Using VASP 6.6.1 with PBE, I obtained surface energy, electron affinity, band gap and mean nearest-neighbour distance for 13 films with (11-20) faces. These are listed in the table.

```
crystal             crystal structure    film  surface energy (J/m²)  electron affinity (eV)  band gap (eV)  mean nearest-neighbour distance (Å)
ScAlN2(11-20)                     R3m   8.2 Å                   1.39                   2.345            1.8                                1.922
Ga2PN(11-20)                      R3m   3.6 Å                   0.34                   3.416            2.3                                1.978
Al2PN(11-20)                      R3m   6.9 Å                   0.46                   3.924            1.4                                1.979
MgO(11-20)                   P6_3/mmc   8.8 Å                   1.16                   2.283            3.0                                2.002
Al4GaP5(11-20)                    R3m   7.8 Å                   0.85                   4.300            1.4                                2.348
Al2AsP(11-20)                     R3m   9.9 Å                   0.78                   4.578            0.9                                2.394
Al3As2P(11-20)                   P3m1   8.0 Å                   0.74                   4.249            1.2                                2.404
MgCdS2(11-20)                    R-3m   3.8 Å                   0.47                   4.072            1.6                                2.426
GdAgS2(11-20)                     R3m   8.8 Å                   0.42                   3.829            0.9                                2.516
AlIn4As4P(11-20)                  R3m   8.6 Å                   0.48                   4.034            1.0                                2.570
Mg2BeCd2Te5(11-20)                R3m   9.0 Å                   0.19                   3.607            1.9                                2.683
GaInSb2(11-20)                   P3m1   4.5 Å                   0.28                   3.706            1.3                                2.691
CdTe(11-20)                  wurtzite  11.6 Å                   0.17                   3.969            1.4                                2.823
```

I find the largest electron affinity for Al2AsP(11-20) (4.578 eV) and the smallest for MgO(11-20) (2.283 eV). Sorting by electron affinity shows a tendency: the crystals with a larger electron affinity mostly have a smaller band gap.

This does not hold for Al4GaP5(11-20) and GdAgS2(11-20). Although Al4GaP5(11-20) has the larger electron affinity (4.300 eV against 3.829 eV), its band gap of 1.4 eV is larger than that of GdAgS2(11-20), 0.9 eV. Another exception concerns MgCdS2(11-20) and GaInSb2(11-20): MgCdS2(11-20) has the larger electron affinity (4.072 eV against 3.706 eV), yet its band gap is larger than that of GaInSb2(11-20) (1.6 eV against 1.3 eV).